# A survey of crystals of two elements: computed densities

Calculations with VASP at the BLYP+D3(BJ) level supply the densities of the 8 crystals of two elements assembled in the table. The column of mean atomic masses derives from the formulas and not from the calculations.

| crystal | structure | density (g/cm³) | mean atomic mass (u) |
|---|---|---|---|
| Al2O3 | P-3m1 | 3.0 | 20 |
| CuO | Cccm | 6.0 | 40 |
| CuO | NiAs type | 6.9 | 40 |
| MnS | rock salt | 4.6 | 43 |
| Fe2Ge | P6_3/mmc | 8.5 | 61 |
| InP | zinc blende | 4.7 | 73 |
| PbS | WC type | 7.4 | 120 |
| Ag3Au | Cu3Au type | 12.5 | 130 |

The density spans the range from 3.0 g/cm³ for Al2O3 to 12.5 g/cm³ for Ag3Au. On the whole, the mean atomic mass and the density rise together: where the mean atomic mass is higher, the density is usually higher too. One departure from the trend concerns InP and CuO (NiAs type). Although the mean atomic mass of InP is higher, at 73 u compared with 40 u, its density is lower, 4.7 g/cm³ against 6.9 g/cm³. That InP is less dense than CuO (NiAs type) even though its atoms are heavier is due to the room they take up, with a volume per atom of 25.8 Å³ compared with 9.5 Å³ for CuO (NiAs type).